The band gap and ionisation energy below are computed values. We got them with PBE0@PBE in GPAW 26.7.0, for 17 films with (010) faces. One thing to know: the crystal structures came from an earlier relaxation with PBEsol.

```
crystal,crystal structure,film,band gap (eV),ionisation energy (eV)
CaH2(010),Pnma,5.3 Å,4.734,5.300
HfSnS4(010),Pc,12.6 Å,2.131,7.037
SiGeN2O(010),Cc,5.6 Å,4.190,7.621
RbYCdAs2(010),Cmc2_1,22.5 Å,1.655,4.165
HfSiO4(010),Cmmm,13.0 Å,4.145,8.929
CsI3(010),Pnma,10.2 Å,3.361,6.645
Mg2SnO4(010),Pbam,9.8 Å,5.449,8.373
Rb2S(010),Pnma,5.0 Å,2.649,3.293
SnS(010),Pnma,4.0 Å,2.527,5.936
LiGaS2(010),Pna2_1,15.8 Å,4.797,7.511
MgSiN2(010),Pna2_1,16.2 Å,5.079,6.812
SnSiO4(010),Cmmm,9.7 Å,3.803,8.693
CsGaSe3(010),P2_1/c,6.4 Å,3.768,5.351
Si2Ge3Sn(010),Imm2,"12.1 Å, H-capped",1.875,4.836
SiGe(010),Cm,"7.9 Å, H-capped",2.490,5.312
ZrHfO4(010),Pc,5.0 Å,5.943,8.780
Al3GaP4(010),Cm,9.6 Å,3.117,6.530
```

Which crystal has the largest band gap? That's ZrHfO4(010), at 5.943 eV. The smallest belongs to RbYCdAs2(010), at 1.655 eV. Now compare the band gap with the ionisation energy. A larger band gap mostly comes with a higher ionisation energy. But look at CaH2(010) and HfSnS4(010). CaH2(010) has the larger band gap, 4.734 eV against 2.131 eV. Yet its ionisation energy is lower: 5.300 eV against 7.037 eV. Same thing with MgSiN2(010) and SnSiO4(010). Look at band gap first. MgSiN2(010) is at 5.079 eV and SnSiO4(010) is at 3.803 eV, so MgSiN2(010) has the larger band gap. Now ionisation energy. MgSiN2(010) is at 6.812 eV and SnSiO4(010) is at 8.693 eV. So the ionisation energy of MgSiN2(010) is lower. There are 5 crystals here that contain oxygen. On average their band gap is 4.706 eV, against 3.182 eV for the remaining ones.